We calculated distance to the site's neighbours, change in volume per atom and density of states near the Fermi level for 6 point defects in crystals that contain germanium. The runs used PBE+D3(BJ) in GPAW. Results are in the table.

| crystal | crystal structure | defect | mean distance to neighbours (Å) | change in volume (%) | DOS within 0.4 eV of the Fermi level (states/eV per atom) |
|---|---|---|---|---|---|
| ZrGeSeS3 | P3m1 | 16.7% P | 2.6175 | -2.3 | 0.277 |
| GePb3C2 | P3m1 | 25% B | 2.3474 | 0.3 | 0.252 |
| Ge2Se3S | P3m1 | Sb-doped, cell of 24 atoms | 2.5369 | 1.8 | 0.341 |
| GeSeS | P-3m1 | Hf-doped, cell of 24 atoms | 2.5353 | 1.9 | 0.238 |
| Ge5Se3S7 | P3m1 | 14.3% Cl | 2.6495 | 2.0 | 0.246 |
| Si6GeC5 | Pmm2 | 10% B | 1.9642 | 2.2 | 0.051 |

The density of states near the Fermi level ranges from 0.051 states/eV per atom for Si6GeC5 with 10% B to 0.341 states/eV per atom for Sb-doped Ge2Se3S. Crystals with a higher density of states near the Fermi level mostly have a smaller change in volume per atom. An exception: Sb-doped Ge2Se3S has a higher density of states near the Fermi level than ZrGeSeS3 with 16.7% P (0.341 states/eV per atom, 0.277 states/eV per atom), but a larger change in volume per atom (1.8 %, -2.3 %).